The calculations cover 10 films that contain aluminium. They were run with revPBE in Quantum ESPRESSO. The table collects the resulting ionisation energy and band gap. The crystal structures were relaxed beforehand with PBE.

| crystal | crystal structure | film | ionisation energy (eV) | band gap (eV) |
|---|---|---|---|---|
| AlBSbAs(11-20) | R3m | 3.9 Å | 5.20 | 1.305 |
| AlGaO3(100) | – | 12 Å, Al at the surface | 6.69 | 3.095 |
| Al2SbP(110) | – | 8 Å, Sb at the surface | 4.27 | 0.206 |
| Al2PN(11-20) | P3m1 | 5.2 Å | 5.31 | 1.511 |
| AlGa2P3(010) | – | 12 Å, P at the surface | 5.44 | 1.265 |
| AlP(110) | – | 8 Å, P at the surface | 5.72 | 1.503 |
| AlGa2SbP2(010) | – | 12 Å, Sb at the surface | 4.17 | 0.239 |
| AlBN2(11-20) | R3m | 8.6 Å | 4.92 | 2.516 |
| AlGa2InO6(100) | – | 12 Å, In at the surface | 6.47 | 2.392 |
| ScAlGa2O6(100) | – | 12 Å, Sc at the surface | 6.38 | 3.441 |

The range of the band gap runs from 0.206 eV for Al2SbP(110) to 3.441 eV for ScAlGa2O6(100). Crystals with a higher ionisation energy mostly have a larger band gap as well. This is a tendency, not a strict rule. Compare AlGa2P3(010) with AlBN2(11-20). The ionisation energy of AlGa2P3(010) is higher, 5.44 eV against 4.92 eV. But the band gap of AlGa2P3(010) is smaller, 1.265 eV against 2.516 eV. The 3 crystals that contain oxygen have a mean band gap of 2.976 eV. The others have a mean of 1.221 eV.